Using VASP with PBEsol, we calculated the volume per atom and minimum direct gap of 14 crystals that contain yttrium. Here are the numbers. The mean atomic mass needs no calculation of this kind, since the formula fixes it.

```
crystal    structure  volume per atom (Å³)  mean atomic mass (u)  minimum direct gap (eV)
YTlBr4          Cmmm                 37.59                 102.2                      2.8
LuYO3       P6_3/mmc                 14.45                  62.4                      3.1
Lu2YScO6      P4/mmm                 14.05                  58.0                      0.6
LaYO3           Pnma                 14.94                  55.2                      4.5
Y3InN4          Pmmm                 13.91                  54.7                      0.7
Y2ScGaN4        P4mm                 12.59                  43.6                      0.3
KYZr2O6         Amm2                 13.97                  40.6                      4.1
LiYS2          I-42d                 24.75                  40.0                      3.0
YAlGa2N4        P3m1                 12.62                  38.9                      2.0
YSc5GaN7          Cm                 11.47                  34.4                      0.9
LiYO2       I4_1/amd                 12.54                  32.0                      4.4
YHO2          Pmn2_1                 11.24                  30.5                      5.1
YSc4Al2N7         Cm                 10.93                  30.1                      1.0
YSc2Al3N6         C2                 10.41                  28.7                      1.6
```

There is a tendency for a higher mean atomic mass to come with a larger volume per atom, with some exceptions. The trend does not hold for Lu2YScO6 and LiYS2. The mean atomic mass is 58.0 u for Lu2YScO6 and 40.0 u for LiYS2, while the volume per atom is 14.05 Å³ for Lu2YScO6, which is smaller than the 24.75 Å³ of LiYS2. For the volume per atom, the range runs from 10.41 Å³ for YSc2Al3N6 up to 37.59 Å³ for YTlBr4.